### Density and mean nearest-neighbour distance of crystals that contain oxygen

The table lists density and mean nearest-neighbour distance for 7 crystals that contain oxygen, calculated with rigid-ion Morse in LAMMPS 22 Jul 2025. The mean atomic mass is derived from the formula rather than computed.

\begin{tabular}{lrrr}
\hline
crystal & density (g/cm³) & mean atomic mass (u) & mean nearest-neighbour distance (Å) \\
\hline
SiGeO4 (Cc) & 3.02 & 27 & 1.6233 \\
Li2TiO3 (C2/m) & 3.33 & 18 & 1.9935 \\
ZnGeO3 (C2/c) & 4.64 & 37 & 1.7622 \\
ZrTiO4 (Pmmm) & 4.78 & 34 & 2.0047 \\
ZrSiGeSnO8 (Pm) & 5.73 & 37 & 1.8838 \\
BaSnO3 (I4/m) & 6.05 & 61 & 2.1151 \\
Ba4Zr3TiO12 (P4/mmm) & 6.16 & 53 & 2.2246 \\
\hline
\end{tabular}

The highest density is found for Ba4Zr3TiO12 and the lowest density for SiGeO4, at 6.16 g/cm³ and 3.02 g/cm³. Where the density is higher, the mean atomic mass is mostly higher as well. The trend does not hold for Li2TiO3 and SiGeO4. With 3.33 g/cm³ against 3.02 g/cm³, the density of Li2TiO3 is higher, while its mean atomic mass, 18 u against 27 u, is lower. Although its atoms are heavier, SiGeO4 is the less dense of the two because they take up more room, 15.12 Å³ per atom against 9.11 Å³ for Li2TiO3. The mean density is 5.56 g/cm³ for the 3 crystals that contain zirconium and 4.26 g/cm³ for the remainder.